For 7 crystals that contain bismuth, the table gives the net spin moment per atom, formation energy and density as calculated with PBEsol in GPAW 26.7.0.

| crystal | net moment per atom (μB) | formation energy (eV/atom) | density (g/cm³) |
|---|---|---|---|
| AlFeBi2O6 (R3) | 0.50 | −1.6660 | 8.393 |
| K4VBiCl12 (R-3m) | 0.02 | −1.4784 | 2.893 |
| NiSnBi2O6 (R3) | 0.20 | −1.2394 | 8.878 |
| BaNi2Bi2O8 (R-3) | 0.13 | −1.0949 | 6.385 |
| CaMgMn2Bi4 (Pmm2) | 0.00 | −0.0616 | 8.418 |
| FeMoBiP (P3m1) | 0.35 | −0.0342 | 10.023 |
| Fe12SnPbBi2 (P-6m2) | 1.82 | 0.2248 | 10.234 |

As a tendency, the density is higher in those crystals whose formation energy is higher. K4VBiCl12 and AlFeBi2O6 go against this tendency: K4VBiCl12 has the higher formation energy of the two (−1.4784 eV/atom against −1.6660 eV/atom), yet its density, 2.893 g/cm³, is lower than that of AlFeBi2O6, 8.393 g/cm³.